**Band gap, effective hole mass and effective electron mass across a set of crystals that contain phosphorus**

The following table summarises calculated band gap, effective hole mass and effective electron mass for 11 crystals that contain phosphorus, obtained with LAK in VASP. The geometries were taken from an earlier relaxation with PBEsol. Unlike the other columns, the mean atomic mass does not come from the calculations. It is fixed by the formula of each crystal.

```
crystal            band gap (eV)  hole mass (mₑ)  electron mass (mₑ)  mean atomic mass (u)
LiAg2PS4 (I-42m)           2.261            1.06                1.18                 47.74
Na3PSe2S2 (P2_1)           2.163            0.91                0.57                 40.25
NaAg2PS4 (I-42m)           2.352            0.75                0.30                 49.74
Au3PS4 (Pmn2_1)            1.454            0.72                0.51                 93.77
Ga3InP4 (R3m)              1.919            0.31                0.21                 55.99
GaInBP3 (P3m1)             0.690            0.30                0.21                 48.05
AlIn4P5 (R3m)              2.000            0.28                0.15                 64.11
In7AsP6 (R3m)              1.301            0.27                0.10                 76.04
AlIn2AsP2 (P3m1)           1.621            0.26                0.14                 65.58
In4As3P (R3m)              0.784            0.13                0.06                 89.38
Tl2CuAgSn4P8 (C2)          0.376            0.11                0.04                 81.43
```

The effective electron mass and the effective hole mass broadly rise together. Where the effective electron mass is larger, the effective hole mass is usually larger too. Comparing Au3PS4 with NaAg2PS4 shows a departure from the tendency: Au3PS4 has the larger effective electron mass (0.51 mₑ versus 0.30 mₑ) but the smaller effective hole mass (0.72 mₑ versus 0.75 mₑ).